### Crystals of four elements: Poisson's ratio and minimum optical phonon frequency

Calculations with MACE-MPA-0 in MACE gave the Poisson's ratio and minimum optical phonon frequency of the 18 crystals of four elements listed here.

\begin{tabular}{lrr}
\hline
crystal & Poisson's ratio & min. optical phonon at Γ (cm⁻¹) \\
\hline
Ni5Ru2Si2Ge2 (P3m1) & 0.39 & 44.9 \\
Mg2ZnHgO4 (Amm2) & 0.37 & 33.3 \\
KAg2PS4 (I-42m) & 0.34 & 20.7 \\
ZnIn2GeO6 (P-6m2) & 0.34 & 59.1 \\
MgSiAsP (I2\_12\_12\_1) & 0.34 & 100.6 \\
HfGe2SnO8 (Cm) & 0.33 & 82.6 \\
Al2InFe3Co6 (Immm) & 0.31 & 99.1 \\
Mg2GaIn3O8 (R-3m) & 0.31 & 78.1 \\
AlGa2BSb4 (Cm) & 0.31 & 49.8 \\
NiSnBi2O6 (R3) & 0.30 & 84.0 \\
Al2Ga2SnO8 (C2/m) & 0.30 & 122.1 \\
TiCo6Si3Ge3 (P3m1) & 0.29 & -69.3 \\
CdGeH2O4 (Pm) & 0.28 & 106.4 \\
La3TiAl2O9 (Cmmm) & 0.27 & 68.0 \\
Al3CoRhRu (Amm2) & 0.24 & 140.7 \\
ZrTaSi2Ge2 (C2) & 0.24 & 110.1 \\
ZrVMoSi6 (P2) & 0.22 & 147.1 \\
TaW2Si4Ge2 (Cm) & 0.22 & 124.7 \\
\hline
\end{tabular}

- The mean Poisson's ratio was 0.34 for the 3 crystals that contain magnesium, and 0.29 for the rest.
- As a tendency, the Poisson's ratio was lower for crystals with a higher minimum optical phonon frequency.
- MgSiAsP and TiCo6Si3Ge3 did not follow this tendency. MgSiAsP had the higher minimum optical phonon frequency of the two (100.6 cm⁻¹ against -69.3 cm⁻¹), but its Poisson's ratio of 0.34 was higher than the 0.29 of TiCo6Si3Ge3.

A negative value in the phonon table stood for an imaginary frequency. This was read as a sign that the structure was not stable in the given form.